# Calculated minimum optical phonon frequency, Young's modulus, bulk modulus and maximum zone-centre phonon frequency without LO shift of crystals that contain gallium

The table lists 18 crystals that contain gallium with their minimum optical phonon frequency, Young's modulus, bulk modulus and maximum zone-centre phonon frequency without LO shift, calculated with MACE-MPA-0 in MACE.

```
crystal              min. optical phonon at Γ (cm⁻¹)  Young's modulus (GPa)  bulk modulus (GPa)  max. phonon at Γ, no LO shift (cm⁻¹)
Li4GaIn2As (R-3m)                               35.6                  31.73               37.65                                   320
GaIn6Sb7 (R3)                                   48.3                  48.72               42.04                                   193
GaIn4Sb4P (Cm)                                  40.6                  51.12               44.77                                   309
Ga2In3Sb5 (R3m)                                 26.8                  52.06               43.88                                   194
AlGaAg2S4 (I-42m)                               46.1                  54.61               60.52                                   409
Ga4CdSnO8 (F-43m)                              108.9                  58.10              126.08                                   604
GaInAs2 (R3m)                                   48.7                  60.10               53.21                                   238
Al4GaSb5 (Cm)                                   56.1                  65.65               52.81                                   283
AlGaInAs3 (Imm2)                                62.6                  70.00               62.12                                   328
LaGa2Pd (Cmmm)                                  53.1                  83.49               70.84                                   195
AlGa5AsP5 (Cm)                                  62.2                  87.10               72.88                                   401
Ga5P3N2 (Imm2)                                  76.8                 108.10               79.56                                   450
Zn2GaNi3 (P4/mmm)                              102.2                 117.65              145.38                                   220
GaInB2N4 (Pm)                                   68.5                 140.48              138.35                                  1065
LuAlGa2O6 (Cm)                                  71.6                 169.05              140.68                                   746
Ti4AlGa3 (Pmmm)                                104.5                 178.46              122.72                                   303
Ga3Ru5 (Cmmm)                                  -34.4                 209.89              241.34                                   214
Mn3Ga2Fe3C2 (P-4m2)                             98.2                 223.40              152.24                                   630
```

Where the bulk modulus is higher, the Young's modulus is mostly higher too. Ga4CdSnO8 and LaGa2Pd run against this. Ga4CdSnO8 has the higher bulk modulus (126.08 GPa against 70.84 GPa), but its Young's modulus, 58.10 GPa, is lower than the 83.49 GPa of LaGa2Pd. A further exception is found for Zn2GaNi3 and Ti4AlGa3: Zn2GaNi3 has the higher bulk modulus (145.38 GPa against 122.72 GPa), yet its Young's modulus is lower than that of Ti4AlGa3 (117.65 GPa against 178.46 GPa). The 4 crystals that contain antimony have a mean Young's modulus of 54.39 GPa, the others one of 113.73 GPa. The Young's modulus ranges from 31.73 GPa for Li4GaIn2As to 223.40 GPa for Mn3Ga2Fe3C2. In the phonon table, imaginary frequencies are listed as negative values. A negative frequency indicates that the structure is not stable in the form computed.